The distance to the site's neighbours and change in volume per atom of 10 point defects in crystals that contain germanium are given below. Each value is a calculated result. The calculations used PET-OMAD-S in UPET 0.3.1.

<table>
<tr><th>crystal</th><th>crystal structure</th><th>defect</th><th>mean distance to neighbours (Å)</th><th>change in volume (%)</th></tr>
<tr><td>Ga4GeO8</td><td>C2/m</td><td>Sn-doped, cell of 26 atoms</td><td>2.08</td><td>3.94</td></tr>
<tr><td>Si4Ge2C</td><td>Cm</td><td>25% Ga</td><td>2.39</td><td>-0.24</td></tr>
<tr><td>LaIrGe3</td><td>I4mm</td><td>Sb-doped, cell of 25 atoms</td><td>2.54</td><td>1.88</td></tr>
<tr><td>GeSn</td><td>P-3m1</td><td>6.25% P</td><td>2.58</td><td>-0.25</td></tr>
<tr><td>Pd2Pt2Si3Ge</td><td>Pm</td><td>8.33% Ga</td><td>2.65</td><td>0.26</td></tr>
<tr><td>WSiGe</td><td>I4mm</td><td>11.1% Sb</td><td>2.73</td><td>1.84</td></tr>
<tr><td>CsGeBr3</td><td>R3m</td><td>In-doped, cell of 35 atoms</td><td>2.78</td><td>-0.59</td></tr>
<tr><td>TiWGe2</td><td>Pmm2</td><td>25% Ga</td><td>2.80</td><td>-0.31</td></tr>
<tr><td>LiTlGe</td><td>P6_3mc</td><td>12.5% Sn</td><td>3.06</td><td>0.36</td></tr>
<tr><td>GeSnTeSe</td><td>R3m</td><td>25% I</td><td>3.09</td><td>4.52</td></tr>
</table>

GeSnTeSe with 25% I has the largest change in volume per atom in the table, at 4.52 %. In-doped CsGeBr3 has the smallest, at -0.59 %. No clear link between the change in volume per atom and the distance to the site's neighbours appears in this table.